**Calculated density of states near the Fermi level, degree of spin polarisation near the Fermi level and net spin moment per atom in crystals of space group P-4m2 that contain platinum**

Here 6 crystals of space group P-4m2 that contain platinum are listed with density of states near the Fermi level, degree of spin polarisation near the Fermi level and net spin moment per atom. These values were calculated in the unnamed plane-wave code with r2SCAN. The structures used here come from an earlier relaxation with PBEsol.

```
crystal     DOS within 0.2 eV of the Fermi level (states/eV per atom)  degree of spin polarisation (%)  net moment per atom (μB)
FeNi3PtRu3                                                       1.02                             12.1                       0.4
FeNi3PtIr3                                                       0.99                              5.5                       0.6
FeNi3Pd3Pt                                                       0.78                             58.9                       0.8
FeCo3Ni3Pt                                                       0.77                             62.5                       1.4
Fe3Co2Pt3                                                        0.65                             56.1                       1.8
Mn3FeNi3Pt                                                       0.54                             38.1                       2.0
```

The net spin moment per atom and the density of states near the Fermi level put the crystals in opposite orders. This holds without exception. Of the crystals in the table, Mn3FeNi3Pt has the largest net spin moment per atom, at 2.0 μB. The smallest net spin moment per atom belongs to FeNi3PtRu3, at 0.4 μB.